The values in the table below are the effective hole mass and band gap of 8 crystals of space group C2/m, calculated with PBE using CP2K 2026.2. I should add that the structures used here had already been relaxed with PBEsol.

| crystal | hole mass (mₑ) | band gap (eV) |
|---|---|---|
| YGaInN3 | 0.7 | 0.7 |
| Sc2AlGaN4 | 0.6 | 1.1 |
| Ca3Nb4Pb3S16 | 1.1 | 1.4 |
| ZrHfSi2Ge4O16 | 1.7 | 1.7 |
| KY2AgO4 | 1.7 | 2.1 |
| Zr2HfTiO8 | 2.1 | 2.5 |
| TiO2 | 3.8 | 2.8 |
| LaY5Nb2O14 | 2.0 | 2.9 |

The effective hole mass follows the band gap fairly well, in the sense that crystals whose band gap is larger mostly have a larger effective hole mass too. Not every pair fits, though. Sc2AlGaN4 has a band gap of 1.1 eV and YGaInN3 one of 0.7 eV, so Sc2AlGaN4 is the one with the larger band gap, and still its effective hole mass of 0.6 mₑ is smaller than the 0.7 mₑ of YGaInN3. If you separate out the 5 crystals that contain oxygen, their mean band gap is 2.4 eV, against 1.1 eV for the remaining ones. LaY5Nb2O14 comes out with the largest band gap in the table (2.9 eV), and YGaInN3 with the smallest band gap (0.7 eV).